Density, formation energy and mean nearest-neighbour distance of crystals of space group C2

The table lists density, formation energy and mean nearest-neighbour distance for 15 crystals of space group C2, calculated with r2SCAN in VASP.

| crystal | density (g/cm³) | formation energy (eV/atom) | mean nearest-neighbour distance (Å) |
|---|---|---|---|
| Sn4Se7S | 4.58 | -0.3878 | 2.5155 |
| Pd7PtMo4 | 12.30 | -0.1337 | 2.7262 |
| In2Cu2Te3S | 5.76 | -0.4200 | 2.4693 |
| Li4GeCO6 | 2.97 | -2.0306 | 1.6409 |
| MgZnCo2F10 | 3.94 | -2.5821 | 1.8959 |
| Ta2Nb4CN2 | 10.50 | -0.9351 | 2.1650 |
| AlGaIn2BSb5 | 5.43 | -0.0255 | 2.5362 |
| Ta4Nb2CN2 | 12.94 | -0.9282 | 2.1639 |
| Nb6As5P | 7.63 | -0.8247 | 2.5993 |
| Zr2HfTiS4O4 | 4.58 | -2.4359 | 2.1026 |
| Zn4SiPb3As8 | 6.19 | -0.1412 | 2.4599 |
| AlIn3Sb2As2 | 5.27 | -0.3347 | 2.5956 |
| Al2GaIn5Te8 | 5.54 | -0.4061 | 2.7732 |
| Ge3SnO7 | 5.64 | -1.6217 | 1.8126 |
| Cd4Hg2Te4SeS | 6.26 | -0.4589 | 2.7193 |

Of all entries, Al2GaIn5Te8 has the largest mean nearest-neighbour distance, 2.7732 Å, and Li4GeCO6 the smallest, 1.6409 Å. On the whole, mean nearest-neighbour distance follows formation energy. Entries with a higher formation energy mostly show a larger mean nearest-neighbour distance. The tendency does not hold for AlGaIn2BSb5 compared with Al2GaIn5Te8. Although the formation energy of AlGaIn2BSb5 is higher (-0.0255 eV/atom against -0.4061 eV/atom), its mean nearest-neighbour distance, 2.5362 Å, is smaller than the 2.7732 Å of Al2GaIn5Te8.